I calculated the minimum direct gaps of 12 crystals of four elements with HSE06 in the unnamed plane-wave code and list the results in the table below. Before these calculations, I relaxed the crystal structures with a different method, r2SCAN. The mean atomic mass is taken from the formula of each crystal and does not come from the computations.

| crystal | minimum direct gap (eV) | mean atomic mass (u) |
|---|---|---|
| Ga5SbAsP3 (R3m) | 0.6 | 63.8 |
| Ga4SbAsP2 (Amm2) | 0.9 | 67.2 |
| Zn5Hg2Te6Se (Imm2) | 1.3 | 112.3 |
| Sr2Sb2S3O2 (C2/m) | 1.7 | 60.8 |
| B7Sb2As2P3 (R3m) | 2.1 | 40.1 |
| Rb4Ni3Pd3S8 (C2) | 2.4 | 60.8 |
| YAlGa2N4 (R3m) | 2.5 | 38.9 |
| SrCaTi2O6 (Fm-3m) | 3.4 | 31.9 |
| TaNbP2O10 (Pm) | 3.6 | 35.4 |
| KLaHf2O6 (Pmm2) | 5.4 | 63.1 |
| KScHf2O6 (Amm2) | 5.6 | 53.7 |
| SiBPN4 (R3) | 6.1 | 18.0 |

SiBPN4 shows the largest minimum direct gap in the table, 6.1 eV, while Ga5SbAsP3 shows the smallest, 0.6 eV. Across the table, the mean atomic mass and the minimum direct gap broadly move in opposite directions. Compare KLaHf2O6 and B7Sb2As2P3. The mean atomic mass of KLaHf2O6 is higher (63.1 u against 40.1 u), but its minimum direct gap is larger (5.4 eV against 2.1 eV), contrary to the tendency.